## A survey of mean nearest-neighbour distance and density in crystals that contain hafnium

For 10 crystals that contain hafnium, the mean nearest-neighbour distance and density were calculated with SevenNet-l3i5, using SevenNet. The results are collected in the table that follows. The column for mean atomic mass stands apart from the others, since it is obtained from the formula alone.

| crystal | structure | mean nearest-neighbour distance (Å) | mean atomic mass (u) | density (g/cm³) |
|---|---|---|---|---|
| Hf3Ni2Si3 | Cmcm | 2.457 | 92 | 9.99 |
| Hf2SN2 | Immm | 2.231 | 83 | 8.27 |
| HfRuPb2O6 | P4/mmm | 2.179 | 79 | 9.68 |
| ZrHfN2 | C2/m | 2.253 | 74 | 10.34 |
| HfTiC2 | R-3m | 2.235 | 63 | 9.11 |
| HfSnO4 | P2_1/c | 2.088 | 60 | 7.88 |
| HfNbNO3 | P2_1 | 2.032 | 56 | 8.01 |
| HfTi3MoN5 | R3m | 2.140 | 49 | 7.91 |
| HfGe3O8 | P-42m | 1.846 | 44 | 6.98 |
| HfSi2GeO8 | I-4m2 | 1.708 | 36 | 5.80 |

Among these crystals, Hf3Ni2Si3 has the largest mean nearest-neighbour distance, at 2.457 Å, and HfSi2GeO8 the smallest, at 1.708 Å. A larger mean nearest-neighbour distance usually goes along with a higher density, although the pattern is not strict. One departure from the rule concerns Hf3Ni2Si3 and ZrHfN2. Although Hf3Ni2Si3 has the larger mean nearest-neighbour distance (2.457 Å, compared with 2.253 Å), its density of 9.99 g/cm³ is lower than the 10.34 g/cm³ of ZrHfN2.